The defect formation energy and outward shift of the neighbours of point defects in crystals that contain hafnium

The table below lists the defect formation energy and outward shift of the neighbours of 14 point defects in crystals that contain hafnium, all calculated with MACE-MPA-0 in MACE.

```
crystal,crystal structure,defect,defect formation energy (eV),mean outward shift of neighbours (Å)
Hf3CN2,I4/mmm,"N vacancy, cell of 29 atoms",3.7,0.04
Hf3W3C5,Cm,"W-on-Hf antisite (site 2 of 2), cell of 33 atoms",2.2,-0.03
HfVN2,P-6m2,"V vacancy, cell of 31 atoms",0.6,0.19
HfO2,Pca2_1,"O vacancy (4-fold site), cell of 23 atoms",6.4,0.05
HfGe2SnO8,Cmm2,"Hf-on-Ge antisite (site 2 of 2), cell of 24 atoms",-5.6,0.11
ZrHf5N6,P2/m,"Hf vacancy (site 3 of 3), cell of 23 atoms",2.2,0.10
Zr2HfTiN2,Amm2,"Ti vacancy, cell of 23 atoms",3.1,0.13
Hf3Te3Se2S,–,"Se-on-Te antisite (site 3 of 3), sheet, cell of 27 atoms",-0.7,-0.04
Hf5Ga3,P6_3/mcm,"Hf vacancy (8-fold site), cell of 31 atoms",1.7,-0.08
HfTaNb2N4,P3m1,"Ta-on-Nb antisite (site 1 of 2), cell of 32 atoms",0.1,-0.03
HfTi3CN3,R3m,"N vacancy (site 3 of 3), cell of 31 atoms",2.8,0.08
HfAl2,P6_3/mmc,"Hf-on-Al antisite (site 1 of 2), cell of 36 atoms",2.2,0.05
Hf2Ti3C2N3,R3m,"N vacancy (site 3 of 3), cell of 39 atoms",3.3,0.06
ZrHfO4,C2/m,"O vacancy (next to 3 Zr), cell of 35 atoms",5.7,0.12
```

- Among these crystals, the V vacancy in HfVN2 has the largest outward shift of the neighbours (0.19 Å). The smallest value, −0.08 Å, is found for the Hf vacancy in Hf5Ga3.
- Within this table, knowing the outward shift of the neighbours of a crystal does not help to predict its defect formation energy in any clear way.
- If we average separately, the 3 crystals that contain zirconium reach a mean outward shift of the neighbours of 0.12 Å, and the rest reach 0.04 Å.

Keep in mind that the defects are neutral and that their energies are given for exchange of atoms with the pure elements.